### Mean nearest-neighbour distance and surface energy of films that contain aluminium

UPET calculations at the PET-MAD-S 1.6+D3(BJ) level were carried out for 15 films that contain aluminium, and the resulting mean nearest-neighbour distance and surface energy are tabulated below.

```
crystal            crystal structure    film  mean nearest-neighbour distance (Å)  surface energy (J/m²)
BaAl2Te4(100)                   I422  16.9 Å                                2.758                  0.297
AlGa2InSb4(11-20)               P3m1   4.4 Å                                2.632                  0.548
AlIn4Sb2P3(11-20)                R3m   4.3 Å                                2.503                  0.603
Al4GaAs5(100)                    I-4  13.5 Å                                2.458                  1.589
Al2Ga2InAs5(010)                  Cm   6.2 Å                                2.450                  0.900
Al3Ga2As5(11-20)                 R3m   6.1 Å                                2.428                  0.970
GaAlAs2(010)                      Cm   9.9 Å                                2.427                  0.844
Al2GaAs2P(010)                  Imm2  12.0 Å                                2.385                  1.030
Al2In2BAs5(010)                   Cm   7.9 Å                                2.323                  0.750
YSc2Al2N5(100)                  C2/m  13.8 Å                                2.020                  3.495
AlInO3(10-10)               P6_3/mmc  11.3 Å                                1.907                  1.386
Al2GaInO6(10-10)               P-3m1   8.2 Å                                1.874                  1.421
AlGaO3(100)                     C2/m  10.4 Å                                1.828                  1.193
Li5AlO4(010)                    Pmmn   6.4 Å                                1.800                  1.406
AlBN2(11-20)                     R3m   8.5 Å                                1.592                  1.528
```

Crystals with a larger mean nearest-neighbour distance tend to have a lower surface energy. An exception is formed by Al4GaAs5(100) and Al2In2BAs5(010): the mean nearest-neighbour distance of Al4GaAs5(100) (2.458 Å) is larger than that of Al2In2BAs5(010) (2.323 Å), yet its surface energy (1.589 J/m²) is higher than that of Al2In2BAs5(010) (0.750 J/m²). A further exception is given by YSc2Al2N5(100) and Li5AlO4(010). The mean nearest-neighbour distance of YSc2Al2N5(100) (2.020 Å) is larger than that of Li5AlO4(010) (1.800 Å), yet the surface energy of YSc2Al2N5(100) (3.495 J/m²) is higher than that of Li5AlO4(010) (1.406 J/m²). The mean nearest-neighbour distance ranges from 1.592 Å for AlBN2(11-20) to 2.758 Å for BaAl2Te4(100).